**Table of crystals that contain lead with net spin moment per atom, formation energy and band gap on the k-point mesh**

We calculate net spin moment per atom, formation energy and band gap on the k-point mesh for 7 crystals that contain lead with PBE+U, running VASP, and list the results below. A gap below 0.1 eV counts as zero. Whether each of these crystals can actually be made does not follow from the calculations, and some are known only on paper.

```
crystal           net moment per atom (μB)  formation energy (eV/atom)  gap on the k-point mesh (eV)
Ni6PbO8 (I4/m)                       0.000                       -0.98                          0.39
V2PbP4O14 (P-1)                      0.190                       -2.65                          2.15
MnRuPb2O6 (I4/m)                     0.151                       -1.57                          0.00
V3Fe2PbO8 (Ama2)                     0.071                       -1.92                          1.66
La3CrPbO8 (Cmcm)                     0.077                       -3.04                          1.00
V3CdPbO9 (Cc)                        0.071                       -2.15                          1.59
Fe6Pb4O13 (Fmm2)                     0.000                       -1.56                          2.00
```

- We see a general tendency for a higher formation energy to go with a smaller net spin moment per atom.
- Not every pair follows the pattern. For MnRuPb2O6 and V3CdPbO9, the formation energies are -1.57 eV/atom and -2.15 eV/atom, so MnRuPb2O6 has the higher formation energy, yet the net spin moments per atom are 0.151 μB and 0.071 μB, and the net spin moment per atom of MnRuPb2O6 is the larger one.
- MnRuPb2O6 matches Fe6Pb4O13 closely in formation energy (-1.57 eV/atom against -1.56 eV/atom) but not in net spin moment per atom, where it has 0.151 μB against 0.000 μB.